Minimum direct gaps across crystals that contain oxygen, as calculated

Using B3LYP as implemented in VASP 6.6.1, we computed the minimum direct gaps of 7 crystals that contain oxygen, and the table shows them side by side. The atomic positions and cell shapes were taken from PBE relaxations done beforehand. The mean atomic mass is not a calculated result. It follows directly from the chemical formula.

```
crystal,structure,minimum direct gap (eV),mean atomic mass (u)
ZrPbSeO2,P4/mmm,2.2,81.88
HfSnO4,P-4m2,3.7,60.20
Zr2HfTiO8,Immm,4.4,44.73
TiO2,P6_222,5.2,26.62
BaCaZr2O6,P4/mmm,5.5,45.59
Sc2GaInO6,P-3m1,3.8,37.04
TiSiO4,P-6m2,5.7,23.32
```

At the top stands TiSiO4, whose minimum direct gap of 5.7 eV is the largest in the table. At the other end lies ZrPbSeO2, at 2.2 eV. As a rule, though not without exceptions, the minimum direct gap is smaller where the mean atomic mass is higher. One pair that goes against it is BaCaZr2O6 and Sc2GaInO6. Although BaCaZr2O6 has the higher mean atomic mass, 45.59 u compared with 37.04 u, its minimum direct gap of 5.5 eV is larger than the 3.8 eV of Sc2GaInO6. Among the 3 crystals that contain titanium, the mean minimum direct gap is 5.1 eV, compared with 3.8 eV among the others.